The table lists the formation energy and mean nearest-neighbour distance of 10 crystals that contain chromium, calculated with PBEsol in CP2K 2026.2. The mean atomic mass required no calculation. It was determined from the formula of each crystal.

```
crystal       structure  formation energy (eV/atom)  mean nearest-neighbour distance (Å)  mean atomic mass (u)
HfNbCr2Mo4       P4/mmm                        0.06                                2.684                    95
Cr3Re            P4/mmm                        0.04                                2.506                    86
Cr3Ag2TeSe6       P-62m                       -0.25                                2.500                    81
Cr3Ag2TeSe5S       P31m                       -0.30                                2.442                    77
TaNbCr2C2          P3m1                       -0.31                                2.033                    67
HfCrN2              P-6                       -1.26                                1.962                    65
Cr3Ag2TeS6        P-62m                       -0.57                                2.364                    58
V3Cr3Si2            R32                       -0.49                                2.343                    46
V5CrSi2           P-4m2                       -0.50                                2.367                    45
TiCrCN               Cm                       -0.91                                2.059                    31
```

The calculated mean nearest-neighbour distance was largest for HfNbCr2Mo4 (2.684 Å) and smallest for HfCrN2 (1.962 Å). As a tendency, the mean nearest-neighbour distance was larger for crystals with a higher formation energy. TaNbCr2C2 was an exception when compared with Cr3Ag2TeS6. Its formation energy was higher, -0.31 eV/atom against -0.57 eV/atom, and yet its mean nearest-neighbour distance was smaller, 2.033 Å against 2.364 Å.